I used SIESTA with vdW-DF to calculate the minimum direct gaps of the 8 crystals that contain nitrogen in this table. Structure relaxation was done earlier, with r2SCAN. Mean atomic mass is taken from the formula and is not an output of the runs.

```
crystal	structure	mean atomic mass (u)	minimum direct gap (eV)
ScAlN2	P4/nmm	25.0	0.4
Sc5AlN6	C2/m	28.0	0.5
Sc5GaN6	C2/m	31.5	0.6
Sc5InN6	C2/m	35.3	0.6
YScN2	P4/nmm	40.5	0.2
ScInN2	P4/nmm	46.9	0.7
TiPbN2	P4/nmm	70.8	0.8
Hf2SeN2	P-3m1	92.8	1.9
```

Sorting by mean atomic mass roughly sorts by minimum direct gap too, since higher mean atomic masses tend to come with larger minimum direct gaps. An exception is YScN2: its mean atomic mass is higher than that of Sc5AlN6 (40.5 u against 28.0 u), yet its minimum direct gap is smaller (0.2 eV against 0.5 eV). Of all entries, Hf2SeN2 comes out with the largest minimum direct gap (1.9 eV). The smallest minimum direct gap is that of YScN2, at 0.2 eV.